Here you will find 6 point defects in crystals that contain calcium, each with its distance to the site's neighbours and change in volume per atom. None of these values are measured. They come from r2SCAN+D3(BJ)-ATM calculations run in the unnamed code.

| crystal | crystal structure | defect | mean distance to neighbours (Å) | change in volume (%) |
|---|---|---|---|---|
| Ca3SnO | Pm-3m | As-doped, cell of 40 atoms | 3.375 | −1.18 |
| CaGa2O4 | spinel | Na-doped, cell of 28 atoms | 2.157 | −0.65 |
| CaPdBN | P4/nmm | O-doped, cell of 32 atoms | 1.376 | −0.46 |
| CaCuAs | P6_3/mmc | Ge-doped, cell of 24 atoms | 2.367 | 0.64 |
| CaClF | P6_3/mmc | La-doped, cell of 24 atoms | 2.392 | 2.18 |
| CaCu2O3 | Pmmn | Bi-doped, cell of 48 atoms | 2.237 | 2.66 |

We see no clear connection between the distance to the site's neighbours and the change in volume per atom of these crystals. Compare Ge-doped CaCuAs and La-doped CaClF. Their distances to the site's neighbours, 2.367 Å and 2.392 Å, are close, while their changes in volume per atom are not: 0.64 % for Ge-doped CaCuAs, 2.18 % for La-doped CaClF.

On average, the distance to the site's neighbours is 2.590 Å for the 3 crystals that contain oxygen, and 2.045 Å for the rest. The distance to the site's neighbours ranges from 1.376 Å for O-doped CaPdBN to 3.375 Å for As-doped Ca3SnO.